## Distance to the site's neighbours and change in volume per atom in a set of point defects in crystals that contain niobium

For 12 point defects in crystals that contain niobium, the distance to the site's neighbours and change in volume per atom were obtained from PET-MAD-S 1.6 calculations carried out with UPET 0.3.1, and the results are collected in the following table.

```
crystal,crystal structure,defect,mean distance to neighbours (Å),change in volume (%)
Nb3Sn,Pm-3n,8.33% Zr,3.123,1.4
TaNb3,Fm-3m,"Zr-doped, cell of 32 atoms",2.933,0.6
Nb3Ga,Pm-3n,12.5% Al,2.902,0.1
Ta2NbWMo2,Cmm2,"Hf-doped, cell of 24 atoms",2.825,0.6
NbMo3As4,Pm,"P-doped, −1% biaxial strain in the (001) plane, cell of 32 atoms",2.645,-0.2
NbAs,I4_1md,10% Mo,2.593,-0.9
TaNbP2,Pc,6.25% Si,2.569,0.4
Zr3NbN4,Cmmm,"S-doped, cell of 32 atoms",2.488,2.9
NbN,NiAs type,"Sb-doped, cell of 36 atoms",2.359,2.0
NbSi2C3,P3m1,25% Y,2.273,3.6
Nb4N3,I4/mmm,16.7% O,2.272,0.4
NbO,Pm-3m,4.17% W,2.102,-0.4
```

The distance to the site's neighbours is largest for Nb3Sn with 8.33% Zr, with 3.123 Å, and smallest for NbO with 4.17% W, with 2.102 Å. Within this set, the distance to the site's neighbours does not follow the change in volume per atom in any recognizable way. Splitting the table into the 3 crystals that contain nitrogen and the remainder gives mean distances to the site's neighbours of 2.373 Å and 2.663 Å, respectively.